The table summarizes the density of states near the Fermi level, change in volume per atom and distance to the site's neighbours computed for 12 point defects in crystals that contain oxygen, using the PBEsol method as implemented in VASP.

```
crystal      crystal structure                                           defect  DOS within 0.4 eV of the Fermi level (states/eV per atom)  change in volume (%)  mean distance to neighbours (Å)
ReO3                 ReO3 type                        V-doped, cell of 32 atoms                                                       0.23                 -1.04                            1.882
Ba2CuO3                   Immm                                          6.67% N                                                       0.20                  0.24                            1.972
BaSrNb2O6               P4/mmm                                          16.7% N                                                       0.19                  0.12                            2.002
BaLaCuBO5                 P4bm                       Ag-doped, cell of 36 atoms                                                       0.09                  2.20                            2.081
ZrRuPb2O6                 I4mm                                          16.7% N                                                       0.38                  2.73                            2.092
BaMoO3                    Cmmm  16.7% Sc, +2% biaxial strain in the (110) plane                                                       0.34                  0.91                            2.097
SrPd3O4                  Pm-3n                        P-doped, cell of 32 atoms                                                       0.28                  3.37                            2.155
La2BiO2                 I4/mmm                                           25% Lu                                                       0.15                 -4.49                            2.186
IrO2                  P4_2/mnm                       Cl-doped, cell of 24 atoms                                                       0.48                  3.58                            2.193
MoSeO                    P2_13                                           25% In                                                       0.64                  7.62                            2.426
Ba2ZrTaO6               P4/mmm                        K-doped, cell of 30 atoms                                                       0.16                 -0.73                            2.947
Sr3Fe2Cl2O5             I4/mmm                                           25% Te                                                       0.35                  5.88                            3.172
```

The changes in volume per atom range from -4.49 % for La2BiO2 with 25% Lu to 7.62 % for MoSeO with 25% In. Crystals with a higher density of states near the Fermi level tend to show a larger change in volume per atom as well. This tendency is not followed by V-doped ReO3 and Ag-doped BaLaCuBO5. Although the density of states near the Fermi level of V-doped ReO3 is higher (0.23 states/eV per atom against 0.09 states/eV per atom), its change in volume per atom of -1.04 % is smaller than the 2.20 % of Ag-doped BaLaCuBO5.